### Electron affinity, band gap and ionisation energy of films that contain oxygen

Tabulated are calculated electron affinity, band gap and ionisation energy (r2SCAN, VASP 6.6.1) for 12 films that contain oxygen. Structures were relaxed beforehand with LDA.

```
crystal        crystal structure                     film  electron affinity (eV)  band gap (eV)  ionisation energy (eV)
SiO2(001)               P4_32_12                    5.2 Å                   3.924           4.00                   7.919
ZrO2(100)                 Pca2_1                    7.8 Å                   3.584           4.07                   7.652
TiSnO4(100)                I-4m2                    7.6 Å                   3.987           3.38                   7.367
LiNbO3(11-20)                R3c                   10.1 Å                   3.733           3.53                   7.258
SnO2(100)               I4_1/amd                    8.0 Å                   5.008           2.12                   7.127
HfO2(001)                 rutile                    6.4 Å                   1.833           4.90                   6.735
V2O5(010)                   Pmmn                   11.6 Å                   5.535           0.96                   6.498
Gd2O3(0001)                P-3m1                    5.8 Å                   2.202           3.87                   6.071
MgZnO2(11-20)                R3m                    4.8 Å                   3.123           2.46                   5.584
BaSrSnO4(001)                  –  13 Å, Sr at the surface                   1.265           3.51                   4.776
Ba2SnO4(001)                   –  13 Å, Ba at the surface                   0.719           3.16                   3.881
SrO(110)               rock salt                    5.4 Å                   1.383           1.49                   2.871
```

Crystals with a larger electron affinity mostly have a higher ionisation energy as well. One departure: V2O5(010) exceeds ZrO2(100) in electron affinity (5.535 eV against 3.584 eV), while its ionisation energy of 6.498 eV is lower than the 7.652 eV of ZrO2(100).